# Substitution energy and distance to the site's neighbours of point defects in crystals that contain sulfur

Calculated values of substitution energy and distance to the site's neighbours are given for 19 point defects in crystals that contain sulfur. All calculations were carried out in the unnamed plane-wave code at the PBE level.

```
crystal     crystal structure                             defect  substitution energy (eV)  mean distance to neighbours (Å)
ZnS                       R3m         Bi-doped, cell of 40 atoms                     3.546                            2.621
MgZn2Cd2S5                R3m          P-doped, cell of 40 atoms                     3.102                            2.468
ZnCdSeS                  Pmm2         As-doped, cell of 32 atoms                     2.162                            2.519
CsFeS2                   Immm          N-doped, cell of 32 atoms                     1.895                            1.731
MnCd2S3                  P3m1          P-doped, cell of 24 atoms                     1.755                            2.453
Cr4AlCuS8               F-43m         Cd-doped, cell of 28 atoms                     1.627                            2.620
TiSeS                       –   P-doped, sheet, cell of 36 atoms                     1.582                            2.437
SiS2                        –  Ga-doped, sheet, cell of 24 atoms                     1.509                            2.308
Zr2TeSO2                 P2_1         Br-doped, cell of 24 atoms                     1.217                            2.757
Pt4Se7S                     –  Sb-doped, sheet, cell of 24 atoms                     0.960                            2.744
InTlP2S7                   C2         Ge-doped, cell of 33 atoms                     0.933                            2.246
TaSn2Se3S3                  –  Te-doped, sheet, cell of 27 atoms                     0.611                            2.936
MgNi4S8                  R-3m         Cu-doped, cell of 26 atoms                     0.606                            2.396
MnS                      R-3m         Cd-doped, cell of 28 atoms                     0.364                            2.675
In2Ni3S2                 R-3m         Cd-doped, cell of 28 atoms                     0.118                            2.812
Sn4TeSe2S5                 Cm          I-doped, cell of 24 atoms                    -0.057                            3.118
WS2                         –  Mo-doped, sheet, cell of 36 atoms                    -0.203                            2.420
TiSnSe3S                    –  Cl-doped, sheet, cell of 36 atoms                    -1.299                            2.656
FeCu2GeS4               I-42m         Al-doped, cell of 32 atoms                    -1.773                            2.283
```

When the crystals are ordered by distance to the site's neighbours, the values of the substitution energy show no clear trend. At the upper end of the range of substitution energy lies Bi-doped ZnS with 3.546 eV. At the lower end lies Al-doped FeCu2GeS4 with -1.773 eV.